For 13 crystals that contain magnesium, density, Young's modulus and volume per atom were computed with PET-OMat-S, using UPET, and are collected below. Mean atomic mass comes from the chemical formula, not from the calculations.

| crystal | density (g/cm³) | Young's modulus (GPa) | mean atomic mass (u) | volume per atom (Å³) |
|---|---|---|---|---|
| MgMn6Ge5Sn (P-6m2) | 7.21 | 167.9 | 64.3 | 14.801 |
| Mg2Co3Ni3C2 (P-4m2) | 6.50 | 210.2 | 42.6 | 10.867 |
| MgNi4S6 (R-3) | 4.60 | 81.6 | 41.0 | 14.808 |
| MgCdTeSe (I2_12_12_1) | 4.49 | 37.9 | 85.8 | 31.728 |
| MgZn2CdSe3S (Cm) | 4.45 | 55.5 | 67.1 | 25.043 |
| MgVAsP (P-3m1) | 4.42 | 100.2 | 45.3 | 17.005 |
| MgCd3SeS3 (P3m1) | 4.23 | 45.7 | 67.1 | 26.334 |
| Mg2Cd2HgS5 (P3m1) | 4.20 | 48.3 | 63.4 | 25.087 |
| MgO (rock salt) | 3.47 | 279.5 | 20.2 | 9.641 |
| Mg2AsBr (R3m) | 2.82 | 23.6 | 50.9 | 29.927 |
| Mg2SeS (P3m1) | 2.66 | 44.2 | 39.9 | 24.960 |
| Mg5TeS4 (I-4m2) | 2.50 | 46.6 | 37.7 | 25.088 |
| LiMg2 (P-3m1) | 1.41 | 38.8 | 18.5 | 21.740 |

- Looking down the Young's modulus column, the values run from 23.6 GPa for Mg2AsBr to 279.5 GPa for MgO.
- Crystals with a larger volume per atom tend to have a lower Young's modulus, though not in every case.
- An exception is Mg2Cd2HgS5 against LiMg2. Its volume per atom is larger (25.087 Å³ against 21.740 Å³), yet its Young's modulus is higher (48.3 GPa against 38.8 GPa).
- Also off the trend are Mg5TeS4 and Mg2SeS. The volume per atom of Mg5TeS4 is larger (25.088 Å³ against 24.960 Å³), while its Young's modulus is higher than that of Mg2SeS (46.6 GPa against 44.2 GPa).